11 crystals of three elements. Columns: band gaps. Values calculated with revPBE, run in ABINIT 10.8.3. Structures relaxed beforehand with PBE+D3(BJ). Note on mean atomic mass: derived from the formula only.

| crystal | structure | band gap (eV) | mean atomic mass (u) |
|---|---|---|---|
| KNbCl6 | I-4m2 | 2.1 | 43 |
| AlHO2 | Pnnm | 6.3 | 15 |
| WMoS4 | Pm | 0.9 | 68 |
| AlHO2 | Cmc2_1 | 5.7 | 15 |
| BiSeCl | Pnma | 1.7 | 108 |
| KNbCl6 | P2_1 | 2.2 | 43 |
| AlHO2 | Pnma | 6.0 | 15 |
| AlHO2 | Pmmn | 5.2 | 15 |
| KNbCl6 | F-43m | 2.1 | 43 |
| TaMoS4 | P-6m2 | 0.0 | 68 |
| BiSCl | Pnma | 1.9 | 92 |

Crystals with a larger band gap mostly have a lower mean atomic mass. BiSeCl and TaMoS4 go against the trend. Band gap: 1.7 eV and 0.0 eV. Mean atomic mass: 108 u and 68 u, so the mean atomic mass of BiSeCl is higher. The 4 crystals that contain oxygen average 5.8 eV in band gap. The others average 1.6 eV.